Calculations with PBEsol, carried out in the unnamed plane-wave code, provided the work function, mean nearest-neighbour distance and surface energy of the 9 films with (100) faces given in the table.

| crystal | crystal structure | film | work function (eV) | mean nearest-neighbour distance (Å) | surface energy (J/m²) |
|---|---|---|---|---|---|
| Ca4Bi2O(100) | I4/mmm | 7.0 Å | 3.553 | 2.6774 | 0.9 |
| NiPdGe(100) | Pmn2_1 | 5.9 Å | 4.783 | 2.4030 | 1.6 |
| Zr2Ga(100) | I4/mcm | 6.6 Å | 3.330 | 2.7250 | 2.2 |
| Hf2Pd(100) | I4/mmm | 9.8 Å | 3.762 | 2.7735 | 2.3 |
| FeNi(100) | C2 | 4.0 Å | 5.033 | 2.3911 | 2.4 |
| TiSi2(100) | Fddd | 9.5 Å | 3.987 | 2.4694 | 2.4 |
| RuB2(100) | Pmmn | 8.5 Å | 5.139 | 1.8819 | 2.9 |
| Fe4Ni(100) | C2/m | 11.5 Å | 4.245 | 2.3803 | 3.1 |
| HfVB2(100) | Pmn2_1 | 9.2 Å | 3.867 | 2.0289 | 3.4 |

The mean nearest-neighbour distances and work functions in the table are broadly anticorrelated: crystals with a larger mean nearest-neighbour distance mostly show a smaller work function. This trend is not followed by NiPdGe(100) and HfVB2(100). For NiPdGe(100), the mean nearest-neighbour distance is 2.4030 Å and the work function is 4.783 eV, while for HfVB2(100) they are 2.0289 Å and 3.867 eV. Thus the mean nearest-neighbour distance of NiPdGe(100) is larger, but its work function is larger.